## Minimum direct gap and mean nearest-neighbour distance of films with (100) faces

Below are 15 films with (100) faces. The minimum direct gap and mean nearest-neighbour distance shown for them are PBE results from the unnamed code.

```
crystal          crystal structure    film  minimum direct gap (eV)  mean nearest-neighbour distance (Å)
GaIn4Sb5(100)                I-4m2   4.6 Å                     0.75                                 2.78
In2SbAs(100)                 P-4m2  15.9 Å                     0.22                                 2.75
Sc2GeTe3Se(100)               Imm2   8.7 Å                     0.62                                 2.72
In5AsP4(100)                  Imm2   6.4 Å                     0.87                                 2.57
SiGe2Pb(100)                Pmn2_1   8.4 Å                     0.33                                 2.51
ZnCd2Se2S(100)               I-4m2   6.3 Å                     1.56                                 2.50
Sc3GaN4(100)                I4/mmm   6.7 Å                     1.05                                 2.17
Sr2ZrSnO6(100)              P4/mbm   8.7 Å                     2.23                                 2.13
SnO2(100)                 P4_2/nmc  10.8 Å                     0.54                                 2.08
Sc3Al2N5(100)                 C2/m  10.4 Å                     1.28                                 2.04
MgZn3Cd2O6(100)                 C2  10.1 Å                     1.03                                 1.99
Zn2CdO3(100)                Cmc2_1  10.2 Å                     0.95                                 1.98
HfGeO4(100)                   Cmmm  13.2 Å                     1.10                                 1.92
HfTiO4(100)                   C2/m   6.1 Å                     2.04                                 1.91
Al2O3(100)                    Pbcn   3.5 Å                     3.05                                 1.83
```

In the table, GaIn4Sb5(100) has the largest mean nearest-neighbour distance. That value is 2.78 Å. At the other end sits Al2O3(100), with 1.83 Å. The mean nearest-neighbour distance and the minimum direct gap tend to go opposite ways. A larger mean nearest-neighbour distance usually comes with a smaller minimum direct gap. There can be exceptions. Compare ZnCd2Se2S(100) with Zn2CdO3(100). The mean nearest-neighbour distance is 2.50 Å for ZnCd2Se2S(100) and 1.98 Å for Zn2CdO3(100). The minimum direct gap is 1.56 eV for ZnCd2Se2S(100) and 0.95 eV for Zn2CdO3(100). So here the trend breaks, since the minimum direct gap of ZnCd2Se2S(100) is larger. One more exception involves Sr2ZrSnO6(100) and HfGeO4(100). On mean nearest-neighbour distance, Sr2ZrSnO6(100) is ahead with the larger value: 2.13 Å against 1.92 Å. On minimum direct gap, though, Sr2ZrSnO6(100) comes out larger: 2.23 eV against 1.10 eV. SiGe2Pb(100) and ZnCd2Se2S(100) almost match in mean nearest-neighbour distance: 2.51 Å against 2.50 Å. In minimum direct gap they differ clearly: 0.33 eV against 1.56 eV.